Density of states near the Fermi level and surface energy of films with (001) faces

The table below lists the density of states near the Fermi level and surface energy of 14 films with (001) faces, all calculated with LDA in GPAW.

```
crystal      crystal structure    film  DOS within 0.2 eV of the Fermi level (states/eV per atom)  surface energy (J/m²)
SeS(001)                P4/mmm   8.2 Å                                                       0.54                  0.314
CuSe2(001)                Pa-3  12.0 Å                                                       0.56                  0.356
AuSn2(001)              I4/mmm  19.4 Å                                                       0.38                  0.397
MnSe(001)            rock salt  10.2 Å                                                       0.83                  0.466
ZrS(001)                P4/nmm   5.4 Å                                                       0.68                  0.529
MgAg2(001)                Immm   4.4 Å                                                       0.34                  1.427
YTiO3(001)                Pnma   5.2 Å                                                       0.51                  1.536
TiSi2(001)                Fddd   8.5 Å                                                       0.75                  2.228
TiVSi4(001)               P2/c   8.7 Å                                                       0.59                  2.301
Nb(001)                    bcc   9.8 Å                                                       1.02                  2.739
Ta3Nb2(001)               C2/m   5.1 Å                                                       1.08                  2.811
TiSi(001)                 Pnma   7.4 Å                                                       1.03                  2.831
Co4Cu(001)                Immm   6.1 Å                                                       1.01                  3.156
W(001)                     bcc  14.1 Å                                                       0.76                  4.382
```

The highest surface energy in the table belongs to W(001) (4.382 J/m²), and the lowest to SeS(001) (0.314 J/m²). Taken across the table, the crystals with the higher surface energy mostly show the higher density of states near the Fermi level too.

Compare MgAg2(001) and CuSe2(001). Although MgAg2(001) has the higher surface energy (1.427 J/m², with 0.356 J/m² for CuSe2(001)), its density of states near the Fermi level is lower, at 0.34 states/eV per atom against 0.56 states/eV per atom. Taking only the 3 crystals that contain selenium gives a mean surface energy of 0.379 J/m². The rest of the table gives 2.212 J/m².